Crystals of space group Pm: minimum direct gaps

Below are r2SCAN values of minimum direct gaps for 10 crystals of space group Pm, obtained with VASP. Structures were relaxed beforehand with PBEsol. Mean atomic masses derive from the chemical formulas, not from the calculations.

| crystal | mean atomic mass (u) | minimum direct gap (eV) |
|---|---|---|
| ScSbTe2S | 91 | 1.1 |
| GaInAsP | 73 | 0.8 |
| LaBrCl2 | 72 | 4.2 |
| Hf3Ge3N8 | 62 | 1.9 |
| Ba2TeSeO6 | 58 | 3.5 |
| Sr2SeSO6 | 38 | 4.2 |
| Al2Ga2PN3 | 33 | 0.4 |
| K2S2ClO4F | 26 | 2.1 |
| ScAlN2 | 25 | 1.2 |
| ZrSi5N8 | 25 | 3.2 |

GaInAsP and LaBrCl2 match closely in mean atomic mass, at 73 u and 72 u, yet their minimum direct gaps are 0.8 eV and 4.2 eV. Across the table, the mean atomic mass gives little indication of the minimum direct gap.